Calculations with LDA in CP2K supplied the distance to the site's neighbours and change in volume per atom of the 8 point defects in crystals that contain silicon shown in the table.

```
crystal,crystal structure,defect,mean distance to neighbours (Å),change in volume (%)
Si2Ge2SnC,P3m1,"12.5% B, −2% biaxial strain in the (0001) plane",1.599,-1.0
Si3C,P-4m2,"8.33% P, +1.2% biaxial strain in the (001) plane",2.278,-1.4
Si4GeC3,P-43m,25% Ga,2.124,2.5
Si3Ge6SnPb2,P31m,"In-doped, cell of 36 atoms",2.547,-0.5
Ni4Si3Ge,R3,25% Fe,2.544,-2.1
SiGe6Sn5,P3m1,16.7% As,2.477,1.3
Si4Ge7Sn,P3m1,"B-doped, cell of 36 atoms",2.169,-2.5
Si2Ge3Sn,I-4m2,"In-doped, cell of 30 atoms",2.552,0.1
```

Among the crystals listed, Si4GeC3 with 25% Ga has the largest change in volume per atom, at 2.5 %, and B-doped Si4Ge7Sn the smallest change in volume per atom, at -2.5 %. The table shows no clear relation between the change in volume per atom and the distance to the site's neighbours.